The transverse speeds of sound of the 11 crystals of space group Cm in the following table are calculated values, obtained with PET-OMat-S as implemented in UPET 0.3.1. The mean atomic mass listed in the table is not a result of the calculations but follows directly from the chemical formula.

| crystal | mean atomic mass (u) | transverse speed of sound (km/s) |
|---|---|---|
| Zr7HfC5N3 | 57.45 | 4.64 |
| Ti2VCr2N5 | 32.07 | 4.59 |
| Si7GeSnC3 | 35.33 | 3.90 |
| Si6Ge3Sn2C | 52.99 | 3.19 |
| Si5Ge8Sn3 | 67.35 | 2.95 |
| Si4Ge4SnPbC2 | 62.73 | 2.72 |
| Sn5C3 | 78.70 | 2.31 |
| Zn2Cd9HgS12 | 71.99 | 1.99 |
| SiGe3Pb2 | 110.06 | 1.92 |
| TaNbBi2 | 172.95 | 1.60 |
| In4NiAg6Au | 113.51 | 1.34 |

In general, a higher transverse speed of sound goes along with a lower mean atomic mass in this set. The tendency does not hold for every pair. Zr7HfC5N3 has the higher transverse speed of sound (4.64 km/s against 3.90 km/s for Si7GeSnC3), yet its mean atomic mass of 57.45 u is higher than that of Si7GeSnC3, at 35.33 u. The transverse speed of sound ranges from 1.34 km/s for In4NiAg6Au up to 4.64 km/s for Zr7HfC5N3.